The table covers 8 crystals that contain phosphorus. Their density of states near the Fermi level and formation energy were not measured but calculated, using PBE as implemented in GPAW 26.7.0. Unlike the other columns, the mean atomic mass came directly from the formula of each crystal.

```
crystal,structure,mean atomic mass (u),DOS within 0.2 eV of the Fermi level (states/eV per atom),formation energy (eV/atom)
Ta2NbP3,P-6m2,91.29,0.173,-0.985
BaHfBiP,R3m,138.94,0.425,-0.799
ZrCo3P2,P6/mmm,55.00,0.873,-0.715
Nb4BPSe2,P-3m1,71.42,0.556,-0.686
MnNiP,P-62m,48.20,0.630,-0.543
BaPbP,P-6m2,125.17,0.381,-0.541
Ir2P,antifluorite,138.47,0.307,-0.379
MgCuPI,P4/mmm,61.43,0.621,-0.065
```

Of all entries, ZrCo3P2 had the highest density of states near the Fermi level, at 0.873 states/eV per atom, and Ta2NbP3 the lowest, at 0.173 states/eV per atom. Where the density of states near the Fermi level was higher, the mean atomic mass was mostly lower. An example that did not follow was BaHfBiP against Ta2NbP3. The density of states near the Fermi level was 0.425 states/eV per atom for BaHfBiP and 0.173 states/eV per atom for Ta2NbP3, yet the mean atomic mass of BaHfBiP (138.94 u) was higher than that of Ta2NbP3 (91.29 u). These calculations did not show whether all of these crystals can be made, and some of them exist only on paper.